# Comparing ionisation energy, band gap and electron affinity in films that contain antimony

This table collects calculated values for 16 films that contain antimony. The properties shown are ionisation energy, band gap and electron affinity, and every value comes from PBEsol calculations in GPAW 26.7.0. Before these calculations, the crystal structures had been relaxed with PBE.

```
crystal            crystal structure                     film  ionisation energy (eV)  band gap (eV)  electron affinity (eV)
CuSbSe2(010)                    Pnma                    6.1 Å                   4.758           0.69                    4.07
In5Sb3P2(110)                      –   12 Å, P at the surface                   4.718           0.31                    4.40
GeSnSb2Te5(010)                   Cm                    6.2 Å                   4.477           0.70                    3.77
Na2MgZnSb2(100)                    –   9 Å, Mg at the surface                   3.513           0.31                    3.20
GaInSb2(11-20)                  P3m1                    4.5 Å                   5.117           1.33                    3.78
Al5Sb2As3(110)                     –  10 Å, Sb at the surface                   4.773           0.23                    4.55
CdSnSb2(11-20)                   R3m                    4.7 Å                   4.855           0.74                    4.12
GaAlSb2(11-20)                   R3m                    4.4 Å                   5.037           1.16                    3.88
SrCaCu2Sb2(11-20)              P-3m1                    9.0 Å                   3.410           0.39                    3.02
AlGaSbP(11-20)                   R3m                    8.3 Å                   5.058           0.91                    4.14
Al2GaSb3(11-20)                 P3m1                    4.4 Å                   4.926           1.35                    3.57
InSb(110)                          –   9 Å, Sb at the surface                   4.630           0.69                    3.94
Ga3Sb2P(010)                    Imm2                   12.7 Å                   4.572           0.22                    4.35
In3SbAsP(100)                   Imm2                   11.1 Å                   4.599           0.45                    4.15
Ga5Sb3As2(110)                     –  11 Å, As at the surface                   4.674           0.34                    4.34
SrIn2SbP(11-20)               P6_3mc                    8.8 Å                   3.686           0.24                    3.45
```

The ionisation energy and the band gap tend to go together here. In most cases, a crystal whose ionisation energy is higher also has a band gap that is larger, although there can be exceptions. We can see an exception when we compare Al5Sb2As3(110) with GeSnSb2Te5(010). Al5Sb2As3(110) has the higher ionisation energy (4.773 eV against 4.477 eV), and yet its band gap of 0.23 eV is smaller than the 0.70 eV of GeSnSb2Te5(010). A second exception appears when we compare Ga3Sb2P(010) with SrCaCu2Sb2(11-20). The ionisation energy of Ga3Sb2P(010) is 4.572 eV, against 3.410 eV for SrCaCu2Sb2(11-20), yet its band gap of 0.22 eV is smaller than the 0.39 eV of SrCaCu2Sb2(11-20). Of all the crystals in the table, GaInSb2(11-20) has the highest ionisation energy, at 5.117 eV, and SrCaCu2Sb2(11-20) has the lowest ionisation energy, at 3.410 eV. For CuSbSe2(010) the ionisation energy is 4.758 eV, and for Al5Sb2As3(110) it is 4.773 eV, which is very close. The band gap of the two is not close at all: 0.69 eV compared with 0.23 eV. If we pick out the 6 crystals that contain gallium, their mean ionisation energy comes to 4.897 eV. The others have a mean ionisation energy of 4.342 eV.